**Calculated band gaps of crystals that contain aluminium**

In the table, 8 crystals that contain aluminium are given with their band gaps, which were obtained from HSE06 calculations in VASP. The crystal structures had been relaxed with r2SCAN before these calculations. No calculation is needed for the mean atomic mass, which is given by the formula.

```
crystal,mean atomic mass (u),band gap (eV)
MgAl2O4 (spinel),20.3,7.18
Al2O3 (R-3c),20.4,8.14
Al2Ga3InN6 (P-4m2),38.5,2.69
V2Al (I4/mmm),43.0,0.00
Al3Ni5 (Cmmm),46.8,0.00
Al5Sb3As2 (Imm2),65.0,1.58
Al2Ir (antifluorite),82.1,0.00
Al3Ga4Sb7 (R3m),86.6,1.12
```

Crystals with a higher mean atomic mass tend to have a smaller band gap. Al5Sb3As2 and V2Al go against this. Although the mean atomic mass of Al5Sb3As2 (65.0 u) is higher than that of V2Al (43.0 u), a larger band gap is obtained for Al5Sb3As2: 1.58 eV against 0.00 eV. Likewise, Al3Ga4Sb7 is found to have a higher mean atomic mass than Al3Ni5 (86.6 u and 46.8 u, respectively), yet a band gap that is larger (1.12 eV and 0.00 eV).